The table below listed the formation energy and density of 10 crystals that contain tellurium, all calculated with rev-vdW-DF2 in VASP 6.6.1.

\begin{tabular}{lrrr}
\hline
crystal & structure & formation energy (eV/atom) & density (g/cm³) \\
\hline
Sc4GeTe7 & P-3m1 & -1.0036 & 5.44 \\
Ti2Te3S & P3m1 & -0.7842 & 5.61 \\
SrCdTeO & Cmcm & -1.3803 & 5.87 \\
MgGe2SnTe5 & P3m1 & -0.2382 & 6.00 \\
Ti4Te7Se & P3m1 & -0.6565 & 6.04 \\
NbSnTe2Se2 & P2/m & -0.3951 & 6.26 \\
PtMo3Te3Se4S & Pm & -0.4200 & 7.45 \\
CoTe2 & P6\_3/mmc & -0.0740 & 7.52 \\
WMo3Te8 & Pm & -0.2009 & 8.04 \\
W3TeSe2S3 & Cm & -0.6502 & 8.57 \\
\hline
\end{tabular}

Reading down the column, we found the highest density for W3TeSe2S3 (8.57 g/cm³) and the lowest density for Sc4GeTe7 (5.44 g/cm³). When the crystals were compared by formation energy and by density, a higher formation energy was mostly matched by a higher density. Comparing MgGe2SnTe5 with W3TeSe2S3 gave a counterexample. The formation energy of MgGe2SnTe5, -0.2382 eV/atom, was higher than that of W3TeSe2S3, -0.6502 eV/atom, whereas its density, 6.00 g/cm³, was lower than the 8.57 g/cm³ found for W3TeSe2S3. A useful comparison was that of Ti4Te7Se with W3TeSe2S3. Their formation energies of -0.6565 eV/atom and -0.6502 eV/atom were almost equal, while their densities of 6.04 g/cm³ and 8.57 g/cm³ were not.